### Formation energy and net spin moment per atom of crystals that contain vanadium

In this section I turn to 16 crystals that contain vanadium. Their formation energy and net spin moment per atom, as listed below, come from calculations with PBEsol that I carried out in Quantum ESPRESSO 7.5.

| crystal | structure | formation energy (eV/atom) | net moment per atom (μB) |
|---|---|---|---|
| VCr2AlSe6 | R3 | -0.62 | 0.8 |
| V2Ge2Te5 | P-3m1 | -0.09 | 0.5 |
| VAlO3 | R-3 | -2.67 | 0.4 |
| TiV2RuO6 | R3 | -2.18 | 0.4 |
| VO2 | C2/m | -2.46 | 0.3 |
| VO2 | I4/m | -2.41 | 0.3 |
| ScV3As5 | P-62m | 0.04 | 0.3 |
| TiNbV2O8 | Cmmm | -2.68 | 0.2 |
| TiVO4 | P2_1/m | -2.74 | 0.2 |
| Ba2NbVO6 | P4/mmm | -2.90 | 0.2 |
| TiVO4 | I-4m2 | -2.76 | 0.2 |
| VMnPb3O8 | R3m | -1.66 | 0.2 |
| VPbO3 | cubic perovskite | -1.98 | 0.1 |
| Ti2NbVS8 | Pmmm | -1.06 | 0.0 |
| RbVF3 | cubic perovskite | -2.61 | 0.0 |
| TaVSe2O2 | Cmmm | -1.53 | 0.0 |

I have looked for a pattern linking formation energy and net spin moment per atom in these data and found none that is clear. Averaged over the 11 crystals that contain oxygen, the formation energy is -2.36 eV/atom. For the remaining crystals the mean is -0.87 eV/atom.